The table lists the effective electron mass and minimum direct gap of 12 crystals that contain indium, calculated with r2SCAN in VASP 6.6.1. The mean atomic mass is not a calculated result but follows directly from the chemical formula.

```json
[
  {"crystal": "Ga3In3As5P (Pmm2)", "electron mass (mₑ)": 0.034, "mean atomic mass (u)": 80, "minimum direct gap (eV)": 0.443},
  {"crystal": "AlGa2In3As6 (Cm)", "electron mass (mₑ)": 0.039, "mean atomic mass (u)": 80, "minimum direct gap (eV)": 0.466},
  {"crystal": "In5AsP4 (I-4m2)", "electron mass (mₑ)": 0.059, "mean atomic mass (u)": 77, "minimum direct gap (eV)": 0.815},
  {"crystal": "In4Te5O (Cm)", "electron mass (mₑ)": 0.187, "mean atomic mass (u)": 111, "minimum direct gap (eV)": 1.044},
  {"crystal": "AlInAs2 (R3m)", "electron mass (mₑ)": 0.076, "mean atomic mass (u)": 73, "minimum direct gap (eV)": 1.062},
  {"crystal": "Y2ScInN4 (I-4m2)", "electron mass (mₑ)": 0.347, "mean atomic mass (u)": 49, "minimum direct gap (eV)": 1.233},
  {"crystal": "ScGa2InN4 (P2/m)", "electron mass (mₑ)": 0.263, "mean atomic mass (u)": 44, "minimum direct gap (eV)": 1.373},
  {"crystal": "ZnIn4CdSe8 (C2)", "electron mass (mₑ)": 0.147, "mean atomic mass (u)": 91, "minimum direct gap (eV)": 1.434},
  {"crystal": "InCu2BS4 (I-4)", "electron mass (mₑ)": 0.227, "mean atomic mass (u)": 48, "minimum direct gap (eV)": 1.613},
  {"crystal": "LiInSe2 (I4/mcm)", "electron mass (mₑ)": 0.228, "mean atomic mass (u)": 70, "minimum direct gap (eV)": 1.910},
  {"crystal": "LaMgInO4 (I4mm)", "electron mass (mₑ)": 0.323, "mean atomic mass (u)": 49, "minimum direct gap (eV)": 2.215},
  {"crystal": "Cs3RbLi2In2F12 (R3m)", "electron mass (mₑ)": 0.701, "mean atomic mass (u)": 48, "minimum direct gap (eV)": 6.304}
]
```

Ordered by minimum direct gap, the crystals fall roughly into the same order of effective electron mass. Compared with Y2ScInN4, InCu2BS4 has a larger minimum direct gap (1.613 eV against 1.233 eV) but a smaller effective electron mass (0.227 mₑ against 0.347 mₑ), contrary to the trend. At the top of the minimum direct gap scale stands Cs3RbLi2In2F12 with 6.304 eV, at the bottom Ga3In3As5P with 0.443 eV.